## Crystals that contain rubidium, calculated Poisson's ratio and effective electron mass

The following table gives Poisson's ratio and effective electron mass for 10 crystals that contain rubidium. These are calculated values, obtained with GPAW at the PBEsol level.

```
crystal            structure  Poisson's ratio  electron mass (mₑ)
RbPbI3      cubic perovskite             0.32               0.146
RbMnF3      cubic perovskite             0.31               0.466
Rb2Se           antifluorite             0.30               0.308
RbKGeF6                 P3m1             0.29               0.646
RbLuF4                  R-3m             0.29               0.491
RbInSe2                 R-3m             0.29               0.132
Rb2Ca2SbAs              P4mm             0.28               0.222
CsRbSnCl6              F-43m             0.27               0.513
RbLiSe                P4/nmm             0.25               0.253
RbH                rock salt             0.21               0.457
```

For this set of crystals, knowing the effective electron mass gives little guide to the Poisson's ratio. A similar effective electron mass does not guarantee a similar Poisson's ratio. RbMnF3 (0.466 mₑ) and RbH (0.457 mₑ) have Poisson's ratios of 0.31 and 0.21 respectively.